The table lists the band gap, density and volume per atom of 15 crystals of space group P2_1/c, all calculated with PBEsol in SIESTA 5.4.2.

```
crystal	band gap (eV)	density (g/cm³)	volume per atom (Å³)
PdBi	0.000	12.39	21.1
TaNO	1.830	11.04	10.6
TaSeN	0.000	10.52	14.4
Ag2Te	0.000	8.59	22.1
TaRuSe4	0.000	8.54	19.4
WSe3	0.000	7.83	22.3
HfSiO4	3.036	7.52	10.0
FeNiB2	0.000	7.30	7.7
VRuO4	0.000	6.57	9.1
MgNiTe4	0.000	6.54	25.1
ZrSe2	0.292	6.01	23.0
ZnGeN2	1.652	5.72	12.1
VOF	0.000	4.76	10.0
SiSe2O6	3.494	4.11	12.7
CsHSO4	5.717	3.47	15.7
```

Between volume per atom and band gap the table reveals no consistent trend. The band gaps from PBEsol are usually lower than measured values.